# Values of effective hole mass and mean nearest-neighbour distance across crystals that contain gallium

We report the calculated effective hole mass and mean nearest-neighbour distance of 12 crystals that contain gallium. All values come from PBE+D3 runs in CP2K.

```
crystal             hole mass (mₑ)  mean nearest-neighbour distance (Å)
Al2GaInP4 (Pm)                0.34                                2.388
LiGaSeS (P2/m)                0.44                                2.560
GaTe (P-6m2)                  0.13                                2.573
LuAlGaInO6 (Cm)               2.26                                1.943
Ga3As2P (P3m1)                0.09                                2.423
GaAl3N4 (Cm)                  0.66                                1.900
Ga2AsP (P-4m2)                0.13                                2.410
Ga3AlN4 (Pm)                  0.53                                1.929
Al3Ga4As6P (I-4m2)            0.16                                2.456
AlGa3O6 (R3)                  1.54                                1.920
Al6GaN7 (R3m)                 0.76                                1.898
GaAlSb2 (P-4m2)               0.08                                2.681
```

The mean nearest-neighbour distance spans from 1.898 Å for Al6GaN7 to 2.681 Å for GaAlSb2. A larger effective hole mass mostly goes with a smaller mean nearest-neighbour distance. Compared with Ga2AsP, LiGaSeS has a larger effective hole mass, 0.44 mₑ against 0.13 mₑ, and nevertheless a larger mean nearest-neighbour distance, 2.560 Å against 2.410 Å. The comparison of LuAlGaInO6 with GaAl3N4 shows the same kind of deviation, as LuAlGaInO6 has a larger effective hole mass, 2.26 mₑ compared with 0.66 mₑ, and nevertheless a larger mean nearest-neighbour distance, 1.943 Å compared with 1.900 Å.